For this numerical experiment the net spin moment per atom and degree of spin polarisation near the Fermi level of 15 crystals that contain strontium were calculated with PBEsol, using SIESTA, and the results are collected in the following table. The mean atomic mass is included for comparison. It follows from the formula and is not an outcome of the calculations.

```
crystal     structure  net moment per atom (μB)  degree of spin polarisation (%)  mean atomic mass (u)
Sr2RuPbO6      P4/mmm                      0.24                               74                 57.95
Sr2ZnReO6       Fm-3m                      0.09                               69                 52.28
SrFeO2         P4/mmm                      0.77                               66                 43.87
Sr2MnAlO6      P4/mmm                      0.23                               65                 35.32
SrMnNiAs2       I-4m2                      0.59                               52                 70.22
SrVSi2Sn2        Amm2                      0.42                               43                 72.03
Sr2MnFeO6      P4/mmm                      0.67                               40                 38.20
Sr2TiRuO6        I4/m                      0.18                               39                 42.02
SrCo2As2       I4/mmm                      0.19                               27                 71.07
SrMnCuAs2       I-4m2                      0.76                               25                 71.19
SrRuO3           Imma                      0.30                               11                 47.34
Sr2Mn2SiGe       Pmm2                      1.26                               10                 64.31
Sr2MgReO6       Fm-3m                      0.02                               10                 48.17
SrCaTaFeO6      F-43m                      0.46                                8                 46.05
Sr2FeMoS6       Fm-3m                      0.34                                3                 51.94
```

The degree of spin polarisation near the Fermi level of Sr2RuPbO6, 74 %, is the highest in the set, whereas that of Sr2FeMoS6, 3 %, is the lowest. The values of degree of spin polarisation near the Fermi level give no useful indication of the net spin moment per atom within this set of crystals. With degree of spin polarisation near the Fermi level values of 66 % and 65 %, SrFeO2 and Sr2MnAlO6 are nearly equal in this respect, while their net spin moment per atom values, 0.77 μB and 0.23 μB, are clearly apart. It should be kept in mind that such calculations cannot tell whether each of these crystals can be made, and several are known only on paper.